Crystals that contain carbon: calculated effective electron mass and minimum direct gap

The table below lists the effective electron mass and minimum direct gap of 7 crystals that contain carbon. All values were calculated with AM05 in SIESTA 5.4.2.

| crystal | structure | electron mass (mₑ) | minimum direct gap (eV) |
|---|---|---|---|
| SiC | wurtzite | 0.355 | 3.832 |
| Y3CCl5 | P-62m | 0.349 | 0.913 |
| SiCO4 | F-43m | 1.070 | 6.158 |
| Li2CN2 | I4/mmm | 0.931 | 3.937 |
| CO2 | P6_222 | 1.156 | 6.115 |
| Y3CF5 | P-62m | 0.469 | 1.240 |
| CaCN2 | R-3m | 0.599 | 4.256 |

The largest effective electron mass in the table was found for CO2 (1.156 mₑ), the smallest for Y3CCl5 (0.349 mₑ). The effective electron mass and the minimum direct gap tended to rise together: where the effective electron mass was larger, the minimum direct gap was usually larger as well. An exception to this tendency was Li2CN2: its effective electron mass was larger than that of CaCN2 (0.931 mₑ against 0.599 mₑ), yet its minimum direct gap was smaller (3.937 eV against 4.256 eV).